Here are 8 crystals of space group P1 with their band gap on the k-point mesh, formation energy and volume per atom, calculated with PBE+U using VASP. Zero stands for any gap under 0.1 eV. Unlike the other columns, the mean atomic mass is simply worked out from the formula.

```
crystal       gap on the k-point mesh (eV)  formation energy (eV/atom)  mean atomic mass (u)  volume per atom (Å³)
RbBe3FeF9                             4.32                      −3.326                  24.2                 14.28
V4Al6O15                              1.98                      −2.907                  24.2                 13.63
Ca4Mn2Fe7O17                          0.00                      −2.179                  31.1                 12.24
Rb2Mn3Ge5O14                          0.84                      −2.111                  38.5                 15.05
Na8Li6Fe2O9                           1.33                      −1.671                  19.2                 12.38
V2Cu5O6                               0.11                      −1.395                  39.7                 11.01
CdNi3O4                               0.72                      −0.945                  44.1                 11.48
LiNiAg2O3                             0.00                      −0.823                  47.1                 13.41
```

Where the mean atomic mass is higher, the band gap on the k-point mesh tends to be smaller. CdNi3O4 and Ca4Mn2Fe7O17 go the other way. The mean atomic mass is 44.1 u for CdNi3O4 and 31.1 u for Ca4Mn2Fe7O17, so higher for CdNi3O4, but the band gap on the k-point mesh of CdNi3O4 is larger, 0.72 eV against 0.00 eV.